**A computational survey of band gaps in crystals of space group C2/m**

This table collects WC results for the band gaps of 7 crystals of space group C2/m. I performed the calculations with GPAW 26.7.0. For the crystal structures, I relied on a prior relaxation performed with PBEsol. Unlike the other columns, the mean atomic mass requires no calculation and is derived from the formula alone.

```
crystal    mean atomic mass (u)  band gap (eV)
Ta8Nb2C5                 112.90           0.00
Sb4Te3Se3                110.68           0.00
SbTeSe                   109.44           0.27
K2BrCl                    48.39           4.61
Ge3SnO8                   38.72           1.17
YScAl2N4                  30.48           0.69
AlGaO3                    28.94           3.30
```

A larger band gap mostly goes along with a lower mean atomic mass in this set. An exception: K2BrCl has a larger band gap than YScAl2N4 (4.61 eV against 0.69 eV), yet its mean atomic mass of 48.39 u is higher than the 30.48 u of YScAl2N4.